Volume per atom, band gap and density of crystals that contain tin

This data set lists the volume per atom, band gap and density of 7 crystals that contain tin, all calculated with optB88-vdW in CP2K 2026.2.

```
crystal                volume per atom (Å³)  band gap (eV)  density (g/cm³)
SrSnN2 (P4/nmm)                       17.39          0.512             5.60
HfNiSn (half-Heusler)                 19.26          0.394            10.23
GeSn3Se3S5 (Pm)                       24.11          0.360             4.74
ZrSn2Se3S3 (Cm)                       25.61          0.252             4.77
SiSn (Pmma)                           28.01          0.000             4.35
SnTeSe (P3m1)                         29.50          0.000             6.10
GeSnPbC (Pmm2)                        25.12          0.000             6.78
```

In most cases, a crystal whose volume per atom is larger has a band gap that is smaller, although there are exceptions. Not every pair follows the trend. ZrSn2Se3S3, whose volume per atom is larger than that of GeSnPbC (25.61 Å³ versus 25.12 Å³), has a band gap of 0.252 eV, which is larger than the 0.000 eV found for GeSnPbC.

Whether each of these crystals can be made is not something these calculations can show. Some exist only on paper.